The table below lists the effective hole mass, density, volume per atom and formation energy of 15 crystals that contain antimony, as calculated with PBEsol in the unnamed plane-wave code.

```
crystal              hole mass (mₑ)  density (g/cm³)  volume per atom (Å³)  formation energy (eV/atom)
ScSbO3 (R3m)                   1.67              4.9                14.511                     -2.4263
Al4Ga2Sb3P3 (Pm)               0.19              4.0                24.376                     -0.2384
Tl3SbSe3 (R3m)                 0.30              7.9                29.022                     -0.2986
Zr3TiCo4Sb4 (P-43m)            1.32              8.1                17.786                     -0.7818
Al4SbAs3 (Cm)                  0.25              3.9                24.320                     -0.3311
Al2GaInSb2AsP (Cm)             0.13              4.6                26.325                     -0.2010
Al3InSb2AsP (Cm)               0.17              4.3                26.408                     -0.2229
BaSrAgSbO6 (I-4)               1.71              6.6                13.865                     -1.7819
Ta2NbSbO10 (Pmm2)              1.86              7.0                12.398                     -2.3820
Al3In3SbAs4P (Cm)              0.17              4.7                25.844                     -0.2689
Al4SbAs2P (P3m1)               0.27              3.6                23.665                     -0.3468
AlGa2SbP2 (Imm2)               0.18              4.2                22.834                     -0.2769
AlGa4SbAs3P (Cm)               0.27              4.9                23.252                     -0.2957
Hf2InPt2Sb (I-42d)             0.42             13.0                20.975                     -0.9099
Cu2BiSbS4 (Pmn2_1)             2.77              5.9                20.560                     -0.3127
```

The largest effective hole mass in the table belongs to Cu2BiSbS4, at 2.77 mₑ, and the smallest to Al2GaInSb2AsP, at 0.13 mₑ. There is a tendency for effective hole mass and formation energy to run in opposite directions: a larger effective hole mass generally comes with a lower formation energy.

The tendency has exceptions. One is Cu2BiSbS4, which has a larger effective hole mass than Hf2InPt2Sb (2.77 mₑ against 0.42 mₑ) but a formation energy of -0.3127 eV/atom, higher than the -0.9099 eV/atom of Hf2InPt2Sb. Another counter-example is provided by Tl3SbSe3 and Al4SbAs3. Of the two, Tl3SbSe3 has the larger effective hole mass (0.30 mₑ against 0.25 mₑ), but its formation energy (-0.2986 eV/atom) is higher than that of Al4SbAs3 (-0.3311 eV/atom). Among the crystals listed, 8 contain aluminium. Their effective hole mass averages 0.20 mₑ, compared with 1.44 mₑ for the others.